For 8 crystals of space group P-6m2, the maximum atomic spin moments were calculated with PBE, using CP2K 2026.2, and are summarised in the table. All calculations were performed on structures relaxed with PBE+D3(BJ). The mean atomic mass follows directly from the formula of each crystal and is not a calculated result.

| crystal | max. spin moment of an atom (μB) | mean atomic mass (u) |
|---|---|---|
| ReSnTe2S2 | 0.19 | 104 |
| TaVSe4 | 1.27 | 91 |
| VW3Se4S4 | 0.89 | 87 |
| TaReW2S8 | 0.50 | 83 |
| V3ReSe4S4 | 1.06 | 65 |
| ReMo3S8 | 0.28 | 61 |
| NbV3Se4S4 | 1.09 | 57 |
| NbFeS4 | 0.00 | 46 |

A clear connection between the maximum atomic spin moment and the mean atomic mass is not apparent in these data.